### Crystals of four elements: maximum zone-centre phonon frequency without LO shift and Young's modulus

I run SevenNet-l3i5 calculations in SevenNet 0.13.0 for 12 crystals of four elements, and the table shows the resulting maximum zone-centre phonon frequency without LO shift and Young's modulus.

```
crystal     structure  max. phonon at Γ, no LO shift (cm⁻¹)  Young's modulus (GPa)
CoPd2PtSi4         Pm                                   392                 114.78
Pd3PtSiGe3         Pm                                   310                  76.09
Zn2CdSnO4          P1                                   473                  64.34
MgSi2SnO7          C2                                  1115                 167.98
AlInCdO4         Imma                                   635                 149.24
TiNbVN3          Imm2                                   575                 278.65
CuAgGeS3           Cm                                   367                  50.47
Zr2HfSiO8        Pmmm                                   860                 195.27
In4PClO4         C2/m                                   546                  75.87
LuScAl2O6       P-3m1                                   745                 237.56
Ga4Sb2AsP          Pm                                   322                  67.05
GdAlGa2O6          Cm                                   766                 136.29
```

Of all the crystals here, TiNbVN3 comes out with the highest Young's modulus (278.65 GPa), while CuAgGeS3 has the lowest (50.47 GPa). As a rule, though not a strict one, a crystal with a higher maximum zone-centre phonon frequency without LO shift also has a higher Young's modulus.

Compare Zn2CdSnO4 with Pd3PtSiGe3. The maximum zone-centre phonon frequency without LO shift is 473 cm⁻¹ for Zn2CdSnO4 and 310 cm⁻¹ for Pd3PtSiGe3. The Young's modulus is 64.34 GPa and 76.09 GPa. So Zn2CdSnO4 has the higher maximum zone-centre phonon frequency without LO shift and yet the lower Young's modulus. MgSi2SnO7 and TiNbVN3 break the trend too: MgSi2SnO7 has the higher maximum zone-centre phonon frequency without LO shift (1115 cm⁻¹ against 575 cm⁻¹), yet its Young's modulus of 167.98 GPa is lower than the 278.65 GPa of TiNbVN3.